SIESTA 5.4.2 was used with PBE to calculate the density of states near the Fermi level and work function of the 10 films with (100) faces tabulated below. Before these calculations, all geometries had been optimised using PBEsol.

```
crystal        crystal structure    film  DOS within 0.2 eV of the Fermi level (states/eV per atom)  work function (eV)
CoNiCu(100)                 I4mm   6.2 Å                                                       1.09                 4.2
TiIrSi2(100)              Pmn2_1   3.9 Å                                                       0.94                 4.5
AuBiTe4(100)                P2/m   5.9 Å                                                       0.81                 4.9
In2Hg(100)                I4/mmm   3.4 Å                                                       0.61                 3.5
TlCu2Se2(100)             I4/mmm   7.6 Å                                                       0.54                 5.0
NiGe(100)                   Pnma  10.6 Å                                                       0.44                 4.4
Ag2Pd(100)                  C2/m   4.6 Å                                                       0.40                 4.7
NiBiP(100)                Pca2_1  12.0 Å                                                       0.39                 4.1
Cu2AgSn(100)              Pmn2_1   8.9 Å                                                       0.29                 4.4
Cu5Au2(100)                 C2/m   8.7 Å                                                       0.28                 4.7
```

Of the crystals listed, In2Hg(100) has the smallest work function (3.5 eV) and TlCu2Se2(100) the largest (5.0 eV). Across these entries, work function does not follow density of states near the Fermi level in any obvious way.